**Formation energy, elastic constant C33 and volume per atom for crystals that contain strontium**

The table below lists the formation energy, elastic constant C33 and volume per atom of 13 crystals that contain strontium, all calculated with PET-OMAD-S in UPET.

| crystal | formation energy (eV/atom) | C33 (GPa) | volume per atom (Å³) |
|---|---|---|---|
| KSr2AsI2 (P-6m2) | -1.443 | 44.0 | 36.73 |
| SrCu2SiS4 (I-42m) | -0.924 | 52.5 | 19.16 |
| SrGa2Pt3 (P6/mmm) | -0.856 | 269.3 | 18.03 |
| SrHfC3N6 (R3) | -0.711 | 92.5 | 15.93 |
| SrLaGe4 (P6/mmm) | -0.584 | 78.0 | 24.07 |
| SrAlGeH (P3m1) | -0.545 | 59.1 | 18.72 |
| SrAlSnH (P3m1) | -0.482 | 45.2 | 21.41 |
| SrAlSiH (P3m1) | -0.469 | 59.2 | 18.37 |
| SrSnBi2 (I4/mmm) | -0.451 | 57.0 | 30.03 |
| SrZn2N2 (P-3m1) | -0.397 | 231.2 | 13.16 |
| Sr2AlCdHg4 (R-3m) | -0.379 | 56.8 | 24.38 |
| SrAs2S6 (P-31m) | -0.344 | 58.3 | 23.09 |
| SrMg2 (P6_3/mmc) | -0.108 | 44.4 | 30.42 |

In this set, no crystal has an elastic constant C33 above that of SrGa2Pt3 (269.3 GPa), and none has one below that of KSr2AsI2 (44.0 GPa). Crystals with a higher elastic constant C33 mostly have a smaller volume per atom. Not every pair follows this. Although SrLaGe4 has a higher elastic constant C33 than SrCu2SiS4 (78.0 GPa against 52.5 GPa), its volume per atom is larger (24.07 Å³ against 19.16 Å³). Going down the group, the elastic constant C33 falls at each step: SrAlSiH 59.2 GPa, SrAlGeH 59.1 GPa, SrAlSnH 45.2 GPa.